Below are 15 crystals that contain arsenic with their density, mean nearest-neighbour distance and minimum direct gap. The values were calculated with AM05, using SIESTA 5.4.2.

```
crystal                density (g/cm³)  mean nearest-neighbour distance (Å)  minimum direct gap (eV)
GaIn2AsP2 (Cm)                     4.8                                2.483                    0.153
In5AsP4 (R3m)                      4.8                                2.572                    0.303
Al2In3As5 (I-4m2)                  4.8                                2.567                    0.400
CuAsSe2 (I-42d)                    4.9                                2.488                    0.502
Mg3AsP (Cmme)                      2.6                                2.631                    0.585
NaAsTeSe (P3m1)                    3.7                                2.693                    0.676
Li3LaAsP (P3m1)                    4.0                                2.658                    0.780
Ga2AsP (R3m)                       4.7                                2.395                    0.918
Ga5AsP4 (R3m)                      4.3                                2.380                    1.315
Al4As3P (Pmm2)                     3.4                                2.425                    1.415
NaBeAs (P6_3/mmc)                  3.2                                2.501                    1.638
AlAs (wurtzite)                    3.6                                2.472                    1.800
Ca3AsCl3 (Pm-3m)                   2.7                                2.855                    1.826
NaBeAs (half-Heusler)              3.7                                2.505                    2.030
NaAsF6 (Fm-3m)                     2.6                                1.838                    4.668
```

Split the table by whether the crystals contain indium: the 3 that do average 4.8 g/cm³ in density, the others 3.6 g/cm³. The density and the minimum direct gap mostly run opposite: where the density is higher, the minimum direct gap tends to be smaller. Not every pair follows the tendency. NaBeAs (half-Heusler) has a higher density than Mg3AsP (3.7 g/cm³ against 2.6 g/cm³), yet its minimum direct gap of 2.030 eV is larger than the 0.585 eV of Mg3AsP.